This table holds calculated density, mean nearest-neighbour distance and minimum direct gap for 8 crystals of space group P-3m1. The method was r2SCAN+rVV10, and the program was VASP 6.6.1. Mean atomic mass is a property of the formula, not an output of the calculations.

```
crystal,density (g/cm³),mean nearest-neighbour distance (Å),mean atomic mass (u),minimum direct gap (eV)
ZrPtSe2S2,6.258,2.54,84.7,0.96
Ce2ZrO6,6.904,2.25,51.9,2.08
Ce2HfO6,8.280,2.23,61.6,1.92
Ce2TiO6,6.564,2.16,47.1,1.29
GeSnS4,4.134,2.49,53.3,1.36
GeAs4Te6S,6.040,2.83,97.5,0.45
HfPtSe2S2,7.370,2.52,99.3,1.29
BSbN2,4.764,1.83,40.1,2.25
```

A higher mean atomic mass usually goes with a larger mean nearest-neighbour distance in this table. Ce2HfO6 goes against this. Its mean atomic mass is higher than that of Ce2ZrO6 (61.6 u against 51.9 u). Yet its mean nearest-neighbour distance is smaller (2.23 Å against 2.25 Å). Ce2TiO6 2.16 Å, Ce2ZrO6 2.25 Å, Ce2HfO6 2.23 Å. Here one element moves down its group, but the mean nearest-neighbour distance neither rises nor falls all the way. The mean nearest-neighbour distance spans from 1.83 Å for BSbN2 to 2.83 Å for GeAs4Te6S.